### Transverse speed of sound and shear modulus for a set of crystals of space group Pm that contain oxygen

We report here the transverse speed of sound and shear modulus of 10 crystals of space group Pm that contain oxygen. Each value comes from a MACE-MPA-0 calculation run in MACE.

```
crystal        transverse speed of sound (km/s)  shear modulus (GPa)
SiGe2SnO8                                   4.7               127.36
Sc2Zn2AlGaO8                                3.7                62.94
MgSc2Al2CdO8                                3.6                54.60
Zr3Si4SnS2O14                               3.4                47.85
ScAl2InCd2O8                                2.8                41.48
MgZn2CuO4                                   2.6                32.28
MnZn2CdO4                                   2.3                29.18
ZrHfTiVO8                                   2.3                18.79
MgZnCd2SO3                                  1.9                17.58
ZnCdSn2O4                                   1.6                15.25
```

There is a general tendency for the shear modulus to be higher in crystals whose transverse speed of sound is higher. Among these crystals, SiGe2SnO8 has the highest transverse speed of sound (4.7 km/s), while ZnCdSn2O4 has the lowest (1.6 km/s). Averaged over the 5 crystals that contain zinc, the transverse speed of sound is 2.4 km/s. For the remaining crystals the average is 3.4 km/s.